Selected sheets that contain tellurium and their calculated energy above the bulk, maximum atomic spin moment and density of states near the Fermi level

Listed below are 17 sheets that contain tellurium together with their energy above the bulk, maximum atomic spin moment and density of states near the Fermi level. These quantities were computed with PBE+D3(BJ), and the calculations were run in GPAW.

| crystal | form | energy above the bulk (J/m²) | max. spin moment of an atom (μB) | DOS within 0.2 eV of the Fermi level (states/eV per atom) |
|---|---|---|---|---|
| NbFeTe3 | 2 layers | 0.58 | 2.115 | 0.419 |
| VFeTe2S2 | 2 layers | 0.71 | 1.850 | 0.421 |
| HfVTe2Se2 | 2 layers | 0.56 | 1.399 | 0.480 |
| HfVTe4 | 2 layers | 0.62 | 1.404 | 0.497 |
| ZrVTe2Se2 | single layer | 0.56 | 1.353 | 0.532 |
| TaVTe4 | 2 layers | 0.62 | 1.270 | 0.534 |
| Mn4TeSe3 | 2 layers | 0.53 | 1.556 | 0.549 |
| ZrHfVTe6 | 2 layers | 0.58 | 1.440 | 0.555 |
| VRhGe2Te6 | single layer | 0.49 | 1.875 | 0.555 |
| TiVTe4 | 2 layers | 0.67 | 1.184 | 0.571 |
| FeTe | 2 layers | 0.62 | 2.018 | 0.584 |
| Fe4Te3Se | 2 layers | 0.61 | 1.956 | 0.599 |
| MnFeTeSe | single layer | 0.63 | 2.032 | 0.628 |
| Fe2TeSe | 3 layers | 0.59 | 1.851 | 0.634 |
| VMn2SbTe5 | single layer | 0.67 | 3.974 | 0.647 |
| VTe2 | 5 layers | 0.66 | 0.694 | 0.658 |
| FeRuTeC | single layer | 0.62 | 1.382 | 0.806 |

The maximum atomic spin moment ranges from 0.694 μB for VTe2 to 3.974 μB for VMn2SbTe5. Within this table, the energy above the bulk and the maximum atomic spin moment show no clear relation to each other. A comparison of averages gives a mean maximum atomic spin moment of 2.521 μB for the 3 crystals that contain manganese, against 1.556 μB for all other entries.